GPAW 26.7.0 calculations with r2SCAN gave the minimum direct gap and surface energy of the 15 films with (11-20) faces tabulated below.

| crystal | crystal structure | film | minimum direct gap (eV) | surface energy (J/m²) |
|---|---|---|---|---|
| CaCd2P2(11-20) | P-3m1 | 8.6 Å | 1.07 | 0.844 |
| InP(11-20) | wurtzite | 8.3 Å | 1.86 | 0.639 |
| CdS(11-20) | wurtzite | 8.3 Å | 2.26 | 0.424 |
| Al2InBP4(11-20) | P3m1 | 5.6 Å | 0.69 | 0.628 |
| BaNa2S2(11-20) | P-3m1 | 9.1 Å | 3.00 | 0.566 |
| PbS(11-20) | P6_3mc | 8.2 Å | 1.71 | 0.313 |
| Cd2PCl(11-20) | R3m | 8.6 Å | 1.29 | 0.240 |
| CaGaGeH(11-20) | P3m1 | 10.4 Å | 0.88 | 0.874 |
| AlP(11-20) | wurtzite | 11.6 Å | 2.23 | 0.939 |
| Ga2InSbAs2(11-20) | P3m1 | 4.3 Å | 1.86 | 0.380 |
| ZnHgTeSe(11-20) | R3m | 6.5 Å | 1.34 | 0.275 |
| Al2InSb3(11-20) | P3m1 | 8.9 Å | 1.44 | 0.547 |
| GeTe(11-20) | R3m | 10.4 Å | 0.96 | 0.338 |
| CaZn2P2(11-20) | P-3m1 | 4.0 Å | 2.06 | 0.806 |
| InAgSe2(11-20) | P3m1 | 4.3 Å | 2.31 | 0.194 |

Of these crystals, BaNa2S2(11-20) has the largest minimum direct gap, at 3.00 eV, and Al2InBP4(11-20) the smallest minimum direct gap, at 0.69 eV. No clear link between surface energy and minimum direct gap appears here. With almost equal surface energy, 0.639 J/m² for InP(11-20) and 0.628 J/m² for Al2InBP4(11-20), the two differ clearly in minimum direct gap: 1.86 eV against 0.69 eV. Averaged over the 3 crystals that contain sulfur, the minimum direct gap is 2.32 eV. Over the others it is 1.50 eV.